**Volume per atom, maximum atomic spin moment, Fermi velocity and density for crystals that contain cobalt**

Here we look at 12 crystals that contain cobalt. Their volume per atom, maximum atomic spin moment, Fermi velocity and density were calculated with PBEsol, using VASP, and are collected in the table.

```
crystal   structure  volume per atom (Å³)  max. spin moment of an atom (μB)  mean Fermi velocity (×10⁵ m/s)  density (g/cm³)
CoAgPtRu       Pmmm                14.043                             1.734                            2.56           13.686
FeCoCuPb      F-43m                14.028                             2.809                            4.05           11.409
CoPtIrRu       P4mm                13.251                             1.393                            3.63           17.147
InFeCo2      P4/mmm                12.781                             2.755                            4.76            9.371
CoIrRu         I4mm                12.582                             0.845                            3.95           15.495
Co2NiAg      I4/mmm                11.974                             1.707                            2.54            9.861
CoNi2Pd        P2/m                11.589                             1.778                            2.51           10.128
Fe3Co          Cmmm                10.940                             2.405                            3.17            8.594
Mn2FeCo        Immm                10.725                             2.127                            2.29            8.696
FeCo2        I4/mmm                10.662                             2.475                            3.66            9.018
MgCoO2       P4/mmm                 9.539                             1.365                            2.63            5.015
CrBe2Co     Heusler                 9.261                             2.129                            3.34            5.781
```

- The highest density in the table is that of CoPtIrRu, at 17.147 g/cm³. At the other end stands MgCoO2, with 5.015 g/cm³.
- On the whole, a larger volume per atom goes with a higher density in this table.
- A case that runs against it is CoAgPtRu, whose volume per atom of 14.043 Å³ exceeds the 13.251 Å³ of CoPtIrRu, while its density of 13.686 g/cm³ is lower than the value for CoPtIrRu, 17.147 g/cm³.
- Likewise, FeCoCuPb and CoIrRu do not follow the tendency. For FeCoCuPb we find a volume per atom of 14.028 Å³ and a density of 11.409 g/cm³, for CoIrRu a volume per atom of 12.582 Å³ and a density of 15.495 g/cm³. So FeCoCuPb has the larger volume per atom, while its density is lower.
- We use the relation density = mean atomic mass / volume per atom. For a mass in u and a volume in Å³, the result times 1.6605 is the density in g/cm³.